The table lists the density of states near the Fermi level and work function of 8 films that contain tungsten, calculated with r2SCAN+SOC in the unnamed code. The crystal structures were relaxed with PBE before these calculations.

```json
[
  {"crystal": "W5Mo(010)", "crystal structure": "Cmmm", "film": "9.0 Å", "DOS within 0.2 eV of the Fermi level (states/eV per atom)": 0.63, "work function (eV)": 4.86},
  {"crystal": "Tl2WCl6(111)", "crystal structure": "Fm-3m", "film": "11.6 Å", "DOS within 0.2 eV of the Fermi level (states/eV per atom)": 1.09, "work function (eV)": 4.65},
  {"crystal": "TaW2N3(11-20)", "crystal structure": "P-6m2", "film": "5.8 Å", "DOS within 0.2 eV of the Fermi level (states/eV per atom)": 0.45, "work function (eV)": 4.63},
  {"crystal": "CoWP(001)", "crystal structure": "Pnma", "film": "10.1 Å", "DOS within 0.2 eV of the Fermi level (states/eV per atom)": 0.58, "work function (eV)": 4.34},
  {"crystal": "ZrWSi2(010)", "crystal structure": "Pmc2_1", "film": "5.0 Å", "DOS within 0.2 eV of the Fermi level (states/eV per atom)": 0.41, "work function (eV)": 4.06},
  {"crystal": "AlWMo2N4(010)", "crystal structure": "Cm", "film": "7.7 Å", "DOS within 0.2 eV of the Fermi level (states/eV per atom)": 0.35, "work function (eV)": 4.04},
  {"crystal": "W2Mo5(001)", "crystal structure": "C2/m", "film": "10.5 Å", "DOS within 0.2 eV of the Fermi level (states/eV per atom)": 0.81, "work function (eV)": 3.80},
  {"crystal": "Ti3WCN(010)", "crystal structure": "Imm2", "film": "4.3 Å", "DOS within 0.2 eV of the Fermi level (states/eV per atom)": 0.71, "work function (eV)": 3.51}
]
```

The work function does not follow the density of states near the Fermi level in any clear way here. The density of states near the Fermi level is highest for Tl2WCl6(111), at 1.09 states/eV per atom, and lowest for AlWMo2N4(010), at 0.35 states/eV per atom.